### Defect formation energy and maximum gap near the Fermi level of copper vacancies

Each row gives defect formation energy and maximum gap near the Fermi level for one of 10 copper vacancies. The numbers were calculated with r2SCAN, using VASP.

```
crystal,crystal structure,defect,defect formation energy (eV),max. gap near the Fermi level (eV)
Cu7AgO4,R-3m,"Cu vacancy (site 2 of 3), cell of 23 atoms",0.8,0.88
Cu2ZnSnS4,I-4,"Cu vacancy (site 2 of 2), cell of 31 atoms",0.9,0.78
GaCuO2,R-3m,"Cu vacancy, cell of 27 atoms",1.2,1.76
CuIrGeS4,Imma,"Cu vacancy, cell of 27 atoms",1.2,0.93
Cu3TeS3Cl,R3m,"Cu vacancy, cell of 31 atoms",0.7,1.11
Na2Cu2TeO6,C2/m,"Cu vacancy, cell of 32 atoms",2.6,0.98
ZnCu2GeS4,I-42m,"Cu vacancy, cell of 31 atoms",0.8,1.06
InCuSe2,P-4m2,"Cu vacancy, cell of 31 atoms",0.5,0.26
AlCuCl4,P-42c,"Cu vacancy, cell of 23 atoms",0.5,3.99
GaCuSiSe4,I-4,"Cu vacancy, cell of 34 atoms",1.0,2.13
```

Of all entries, the Cu vacancy in AlCuCl4 has the largest maximum gap near the Fermi level, 3.99 eV. The Cu vacancy in InCuSe2 has the smallest one, 0.26 eV. Sorting by maximum gap near the Fermi level does not bring any clear order into the defect formation energy.